# Effective electron mass and band gap of crystals that contain silicon

This table holds calculated effective electron mass and band gap for 9 crystals that contain silicon. The method is PBEsol, the program VASP.

| crystal | electron mass (mₑ) | band gap (eV) |
|---|---|---|
| Si9Ge2Sn (Cm) | 0.262 | 0.31 |
| SrSiO3 (cubic perovskite) | 0.328 | 2.87 |
| Sr2SiGeO6 (Fm-3m) | 0.240 | 1.29 |
| ZnCuAgSiS4 (I-4) | 0.194 | 1.11 |
| MgCd3SiSnO8 (R3m) | 0.224 | 0.91 |
| SnSiO4 (C2/c) | 0.502 | 2.59 |
| Li2SiF6 (P321) | 0.662 | 8.29 |
| LuYSi2O7 (C2/c) | 0.480 | 4.70 |
| LiCdAgSiSe4 (I-4) | 0.159 | 1.07 |

Li2SiF6 has the largest effective electron mass, 0.662 mₑ, and LiCdAgSiSe4 the smallest, 0.159 mₑ. Crystals with a larger effective electron mass mostly have a larger band gap as well. Against this tendency, Si9Ge2Sn has a larger effective electron mass than ZnCuAgSiS4 (0.262 mₑ against 0.194 mₑ) and yet a smaller band gap (0.31 eV against 1.11 eV).